**Calculated lattice parameter c and formation energy for crystals of the NiAs type**

For 13 crystals of the NiAs type, the table gives the lattice parameter c and formation energy calculated with PBE in Quantum ESPRESSO.

```
crystal,c (Å),formation energy (eV/atom)
CoSi,5.0266,-0.36
FeSe,5.0450,-0.09
NiAs,5.0548,-0.26
NiS,5.1924,-0.27
PtSn,5.5101,-0.55
ScN,5.5162,-1.60
MoC,5.7096,-0.04
RuSi,5.9712,-0.40
CdS,6.4747,-0.47
WP,6.4772,-0.34
InS,7.0763,-0.37
NaCl,7.0932,-1.78
SiPb,7.5153,0.58
```

- With 0.58 eV/atom, SiPb has the highest formation energy listed, while NaCl has the lowest at -1.78 eV/atom.
- Across the table, knowing the lattice parameter c of a crystal says little about its formation energy.
- A similar lattice parameter c does not imply a similar formation energy: PtSn and ScN have 5.5101 Å and 5.5162 Å, but -0.55 eV/atom and -1.60 eV/atom.